Calculated effective electron mass and band gap for crystals of space group P2/c that contain oxygen

The table lists the effective electron mass and band gap of 17 crystals of space group P2/c that contain oxygen, calculated with PBE in VASP. Mean atomic mass comes from the formula, not from the calculations.

| crystal | mean atomic mass (u) | electron mass (mₑ) | band gap (eV) |
|---|---|---|---|
| ZnTeO4 | 43 | 0.2 | 0.6 |
| ZnSeO4 | 35 | 0.2 | 0.4 |
| SiGeO4 | 27 | 0.3 | 2.9 |
| Cd2SO4 | 46 | 0.4 | 1.7 |
| Na3SbO4 | 32 | 0.4 | 2.1 |
| YSbO4 | 46 | 0.4 | 2.4 |
| HfGeO4 | 53 | 0.5 | 3.3 |
| ZrHfO4 | 56 | 0.6 | 4.1 |
| ZrTiO4 | 34 | 0.7 | 2.8 |
| NiWO4 | 51 | 0.9 | 0.6 |
| TaInO4 | 60 | 1.0 | 3.5 |
| NbInO4 | 45 | 1.1 | 3.1 |
| ZnWO4 | 52 | 1.3 | 2.8 |
| ZrSiO4 | 31 | 1.7 | 3.5 |
| LaTaO4 | 64 | 1.7 | 3.9 |
| YTaO4 | 56 | 1.8 | 4.0 |
| YNbO4 | 41 | 2.0 | 3.4 |

The effective electron mass averages 1.5 mₑ over the 3 crystals that contain tantalum and 0.8 mₑ over all others. The effective electron mass tends to be larger where the band gap is larger. Compare SiGeO4 and NiWO4: the band gap is 2.9 eV against 0.6 eV, the effective electron mass 0.3 mₑ against 0.9 mₑ, so SiGeO4 combines a larger band gap with an effective electron mass that is smaller.